Worked example: band gap and mean nearest-neighbour distance of crystals that contain oxygen

Below are 10 crystals that contain oxygen. For each one the band gap and mean nearest-neighbour distance were calculated with vdW-DF-C09, using SIESTA.

| crystal | structure | band gap (eV) | mean nearest-neighbour distance (Å) |
|---|---|---|---|
| Sr2PtS2O2 | Imm2 | 0.000 | 2.270 |
| CsO | Immm | 1.982 | 2.194 |
| Ca3TaBiO7 | I4mm | 0.000 | 2.102 |
| Ag2O | Pn-3m | 0.000 | 2.051 |
| TiWO4 | P-6m2 | 0.000 | 2.017 |
| Ca3V2O8 | C2/m | 3.405 | 1.846 |
| WO3 | P4/ncc | 1.034 | 1.840 |
| TiSiN2O | Cc | 2.550 | 1.722 |
| CaCO3 | R-3c | 4.958 | 1.513 |
| Na2SnH6O6 | R-3 | 3.139 | 1.249 |

The mean nearest-neighbour distance ranges from 1.249 Å for Na2SnH6O6 to 2.270 Å for Sr2PtS2O2. There is a trend. A larger band gap tends to go with a smaller mean nearest-neighbour distance. Not every pair follows the trend. Take CsO and TiWO4, with a band gap of 1.982 eV and 0.000 eV. The mean nearest-neighbour distance values are 2.194 Å and 2.017 Å. So the mean nearest-neighbour distance of CsO is larger, against the trend.